## Lattice parameter c, lattice parameter b and Young's modulus across crystals of space group F222, calculated values

For 13 crystals of space group F222 I calculated the lattice parameter c, lattice parameter b and Young's modulus with PET-MAD-S 1.6 in UPET 0.3.1. The results are in the table that follows. These results say nothing about whether each crystal can be made. Some of the listed ones exist only on paper.

```
crystal     c (Å)  b (Å)  Young's modulus (GPa)
TiNbSi4      8.60   8.29                 293.78
HfTiSi2Ge2   8.80   8.61                 204.29
ZrWSi4       8.82   8.33                 285.68
HfWSi4       8.79   8.27                 275.05
Cd2CuAuPb2  10.06   9.88                  31.14
TiWSi2Ge2    8.39   8.66                 279.11
TiNbGe4      8.81   8.64                 219.42
TiVGe4       8.65   8.46                 213.06
TiVSi4       8.43   8.05                 304.93
TiTaSi2Ge2   8.73   8.42                 255.39
TiWSi4       8.62   8.11                 323.19
TiMoSi2Ge2   8.66   8.35                 291.44
TaNbGe4      8.68   8.89                 244.65
```

The Young's modulus ranges from 31.14 GPa for Cd2CuAuPb2 to 323.19 GPa for TiWSi4. I see a tendency for the Young's modulus to run against the lattice parameter b: where the lattice parameter b is larger, the Young's modulus is mostly lower. I find that TiWSi2Ge2 and TiVGe4 break the tendency. TiWSi2Ge2 has the larger lattice parameter b (8.66 Å to 8.46 Å), while its Young's modulus, 279.11 GPa, is higher than that of TiVGe4, 213.06 GPa.